**Formation energy and volume per atom across crystals that contain copper**

Below are SevenNet-0 values of formation energy and volume per atom for 10 crystals that contain copper, obtained with SevenNet.

```
crystal	structure	formation energy (eV/atom)	volume per atom (Å³)
In2Cu3Sb	Amm2	0.1168	19.165
AlCuO2	I-42d	-1.8870	11.416
LuZnCuAs2	P3m1	-0.6436	19.299
NiCu2Ag	Cm	0.1414	13.123
GaCuSeS	Cc	-0.5297	20.764
HfCu2P2	P-3m1	-0.6256	15.389
SrTiCuO4	I4mm	-2.0537	12.024
FeNi6Cu	Cmmm	-0.0004	11.016
CaCuS2	P4/mmm	-0.9642	20.153
AlCuAgPt	F-43m	-0.3441	14.978
```

The volume per atom ranges from 11.016 Å³ for FeNi6Cu to 20.764 Å³ for GaCuSeS. Across the table, the volume per atom gives little indication of the formation energy.